**Crystals of space group I4_1/amd that contain oxygen, mean nearest-neighbour distance and density**

Calculated with r2SCAN+rVV10 in VASP, the mean nearest-neighbour distance and density of 10 crystals of space group I4_1/amd that contain oxygen are listed here. Mean atomic masses come from the formulas, not from the calculations.

```
crystal	mean atomic mass (u)	mean nearest-neighbour distance (Å)	density (g/cm³)
LiAlO2	16.48	1.89	3.557
TiO2	26.62	1.93	3.886
LiGaO2	27.17	1.97	5.253
NiO2	30.23	1.83	5.153
LiInO2	38.44	2.17	5.919
RuO2	44.36	1.96	6.165
NaReO4	45.53	1.83	4.793
CsReO4	63.85	1.96	5.141
IrO2	74.74	1.98	10.204
BiO2	80.33	2.22	7.641
```

Broadly, mean nearest-neighbour distance rises with density. An exception is NiO2. Its density, 5.153 g/cm³, is higher than that of TiO2, 3.886 g/cm³, but its mean nearest-neighbour distance, 1.83 Å, is smaller than the 1.93 Å of TiO2.